### Density of states near the Fermi level, work function and surface energy of films with (11-20) faces

The table below lists the density of states near the Fermi level, work function and surface energy of 19 films with (11-20) faces, and every value in it was calculated with PBE in Quantum ESPRESSO 7.5.

\begin{tabular}{lrrrrr}
\hline
crystal & crystal structure & film & DOS within 0.2 eV of the Fermi level (states/eV per atom) & work function (eV) & surface energy (J/m²) \\
\hline
LaScH4(11-20) & R-3m & 7.3 Å & 0.3 & 1.87 & 0.711 \\
NaTiO2(11-20) & R-3m & 7.5 Å & 0.4 & 1.94 & 0.988 \\
Ca2P(11-20) & R-3m & 10.4 Å & 0.4 & 2.95 & 0.635 \\
Ti2BrN(11-20) & P-6m2 & 6.2 Å & 0.9 & 3.47 & 0.478 \\
Hf3N2(11-20) & R3m & 6.4 Å & 0.8 & 3.57 & 2.213 \\
ZrTiC2(11-20) & R-3m & 8.0 Å & 0.4 & 3.71 & 3.237 \\
TiNbCN(11-20) & R3m & 6.2 Å & 0.4 & 3.76 & 2.822 \\
NbMoCN(11-20) & P3m1 & 4.4 Å & 0.4 & 4.00 & 2.582 \\
CaAl2Ge2(11-20) & P-3m1 & 6.3 Å & 0.3 & 4.05 & 0.836 \\
CaAlSi(11-20) & P-6m2 & 8.4 Å & 0.5 & 4.12 & 1.008 \\
TaNbAsP(11-20) & P3m1 & 10.1 Å & 0.5 & 4.13 & 2.175 \\
FeNi(11-20) & WC type & 8.8 Å & 1.0 & 4.26 & 2.202 \\
MoC(11-20) & WC type & 8.8 Å & 0.5 & 4.27 & 3.348 \\
VMnBi2(11-20) & P-3m1 & 8.4 Å & 0.7 & 4.33 & 0.725 \\
Cu(11-20) & hcp & 7.7 Å & 0.4 & 4.44 & 1.565 \\
AlNiCu2(11-20) & P3m1 & 6.7 Å & 0.6 & 4.49 & 1.465 \\
PdPtBiSb(11-20) & P3m1 & 6.4 Å & 0.5 & 4.50 & 0.698 \\
RuMoN2(11-20) & P6\_3/mmc & 7.2 Å & 0.6 & 4.60 & 1.630 \\
PtSb(11-20) & NiAs type & 6.3 Å & 0.6 & 4.73 & 0.694 \\
\hline
\end{tabular}

The surface energy and the density of states near the Fermi level do not seem to follow each other in any clear way for the crystals listed. The surface energy of Hf3N2(11-20) (2.213 J/m²) is almost equal to that of TaNbAsP(11-20) (2.175 J/m²), and yet their values of density of states near the Fermi level are clearly apart: 0.8 states/eV per atom for Hf3N2(11-20) and 0.5 states/eV per atom for TaNbAsP(11-20).